The following table contains calculated values of the volume per atom and electronic permittivity for 8 crystals that contain bismuth. The calculations were carried out in the unnamed plane-wave code with PBE. It should be noted that the mean atomic mass is taken from the formula rather than from the calculations. It is usual for PBE to give volumes slightly above the measured ones. The densities are then slightly underestimated. Calculations of this kind do not show whether all of these crystals can be made, and some of them exist only on paper.

```
crystal,structure,mean atomic mass (u),volume per atom (Å³),electronic relative permittivity
AgBiO2,P6_3/mmc,87,18.96,6.481
AgBiO2,R-3m,87,18.95,6.474
NaBiS2,R-3m,74,24.46,8.327
Na2LiBi3S6,C2/m,73,23.61,8.674
NaLi2Bi3S6,C2/m,71,22.72,9.072
LiBiS2,R-3m,70,21.76,9.576
SrBiSbO6,P312,57,15.84,4.053
Li2BiAsF12,P-1,33,14.25,2.148
```

The lowest electronic permittivity is obtained for Li2BiAsF12, with 2.148, and the highest for LiBiS2, with 9.576. For most entries, a higher electronic permittivity is accompanied by a larger volume per atom. This does not hold for LiBiS2 and NaBiS2. The electronic permittivity of LiBiS2 is higher (9.576 against 8.327), but its volume per atom is smaller (21.76 Å³ against 24.46 Å³). Averaged over the 4 crystals that contain sulfur, the electronic permittivity is 8.912, and averaged over the others, 4.789.